The table below lists the effective hole mass and effective electron mass of 15 crystals that contain selenium, all calculated with r2SCAN in GPAW 26.7.0.

| crystal | hole mass (mₑ) | electron mass (mₑ) |
|---|---|---|
| AlGa3Cd2Se8 (C2) | 0.402 | 0.176 |
| Mg3CdSeS3 (R3m) | 0.635 | 0.247 |
| ZnCdSeS (P3m1) | 0.396 | 0.140 |
| AlInSe3 (Cm) | 0.845 | 0.144 |
| ZnSe (zinc blende) | 0.281 | 0.126 |
| Zn4SeS3 (Cm) | 0.396 | 0.178 |
| ZnSe (P3m1) | 0.293 | 0.128 |
| Zn3HgTe3Se (Cm) | 0.224 | 0.088 |
| Na2TaNbSe6 (R3) | 0.752 | 0.530 |
| Zn3HgSe2S2 (Cm) | 0.381 | 0.125 |
| Cd5Te4Se (I-4) | 0.211 | 0.089 |
| MgSc2Se4 (spinel) | 0.463 | 0.502 |
| Zn3CdSeS3 (R3m) | 0.408 | 0.169 |
| Cu3AsSe3 (R3c) | 0.858 | 0.350 |
| Tl3AsSe3 (R3m) | 0.431 | 0.341 |

Na2TaNbSe6 comes out with the largest effective electron mass in the table, 0.530 mₑ, while Zn3HgTe3Se has the smallest, 0.088 mₑ. When we compare the effective electron mass with the effective hole mass, we see that a larger effective electron mass usually comes with a larger effective hole mass. Tl3AsSe3 and AlInSe3 depart from this pattern. The effective electron mass is larger for Tl3AsSe3 (0.341 mₑ) than for AlInSe3 (0.144 mₑ), yet the effective hole mass of Tl3AsSe3, at 0.431 mₑ, is smaller than the 0.845 mₑ found for AlInSe3. We split the table into the 7 crystals that contain zinc and the others. The mean effective electron mass is 0.136 mₑ for the first group and 0.297 mₑ for the second.

Keep in mind that these calculations cannot show whether every one of these crystals can be made. Some are only known on paper.